## Calculated elastic constant C33 and elastic constant C44 for crystals of space group P6/mmm

The table below lists the elastic constant C33 and elastic constant C44 of 14 crystals of space group P6/mmm, calculated with PET-OMat-S in UPET 0.3.1.

```
crystal       C33 (GPa)  C44 (GPa)
ZrCo3P2          366.62       57.9
PrRh3C2          327.19       81.3
ZrCr3B2          326.05      127.4
LaRh5            306.72       59.5
CeYCo6B4         289.84      119.2
CaTiCo10         271.31       48.2
LaRu3Pb2         239.80       58.2
LaNi3Sn2         207.14       46.7
CaZn2Pd3         186.65       44.1
La2Al3Ga3Pd4     180.53       50.6
Hf4Zn3           179.81       41.3
NaLaCu10         166.40       40.4
LaYGe4            88.56       23.3
SrTiGa4           64.26       37.4
```

In the table, ZrCo3P2 has the highest elastic constant C33 and SrTiGa4 the lowest, with values of 366.62 GPa and 64.26 GPa respectively. We can see a general tendency here: where the elastic constant C33 is higher, the elastic constant C44 is mostly higher as well. Looking closely, ZrCo3P2 and CeYCo6B4 do not fit the pattern. The elastic constant C33 is 366.62 GPa for ZrCo3P2 and 289.84 GPa for CeYCo6B4, while the elastic constant C44 is 57.9 GPa for ZrCo3P2 and 119.2 GPa for CeYCo6B4, so the elastic constant C44 of ZrCo3P2 is lower. Compare PrRh3C2 with ZrCr3B2: their elastic constant C33 is almost the same, 327.19 GPa against 326.05 GPa, while their elastic constant C44 stands well apart, 81.3 GPa against 127.4 GPa. Averaging over the 3 crystals that contain cobalt, we obtain an elastic constant C33 of 309.26 GPa, whereas the rest of the table gives 206.65 GPa.